We look at 13 crystals that contain hafnium in this table. The maximum atomic spin moments were calculated with PBE+U, using VASP 6.6.1. We did not relax the structures with the same method. That step was done with PBEsol. Mean atomic mass comes straight from the chemical formula, not from the calculations.

\begin{tabular}{lrrr}
\hline
crystal & structure & mean atomic mass (u) & max. spin moment of an atom (μB) \\
\hline
KEuHfNbO6 & F-43m & 55.8 & 6.7 \\
KEuHfWO6 & F-43m & 64.9 & 6.7 \\
KEuHfMoO6 & F-43m & 56.1 & 6.7 \\
KEuHfCrO6 & F-43m & 51.8 & 6.6 \\
La2HfMnO6 & P4/mmm & 60.7 & 4.3 \\
HfNiBi2O6 & R3 & 75.1 & 1.8 \\
HfVS4 & P2\_1/m & 59.6 & 1.4 \\
HfVO4 & I-4m2 & 48.9 & 1.2 \\
HfVO4 & Pmn2\_1 & 48.9 & 1.0 \\
HfVO4 & P2\_1/c & 48.9 & 1.0 \\
ZrHfTiNbO8 & Pm & 44.9 & 0.9 \\
HfTi2NbO8 & Cmm2 & 41.3 & 0.6 \\
Zr2HfTiS8 & Pmm2 & 55.4 & 0.3 \\
\hline
\end{tabular}

The mean maximum atomic spin moment is 6.7 μB for the 4 crystals that contain potassium. It is 1.4 μB for all the others. Compare the maximum atomic spin moment with the mean atomic mass. On the whole, a larger maximum atomic spin moment comes with a higher mean atomic mass.

The tendency does not always hold. For KEuHfNbO6 the maximum atomic spin moment is 6.7 μB, for HfNiBi2O6 it is 1.8 μB. The mean atomic mass of KEuHfNbO6 is 55.8 u, which is lower than the 75.1 u of HfNiBi2O6. Compare KEuHfCrO6 with HfVS4 as well. For KEuHfCrO6, the maximum atomic spin moment is larger: 6.6 μB against 1.4 μB. The mean atomic mass of KEuHfCrO6 is lower all the same, with 51.8 u against 59.6 u.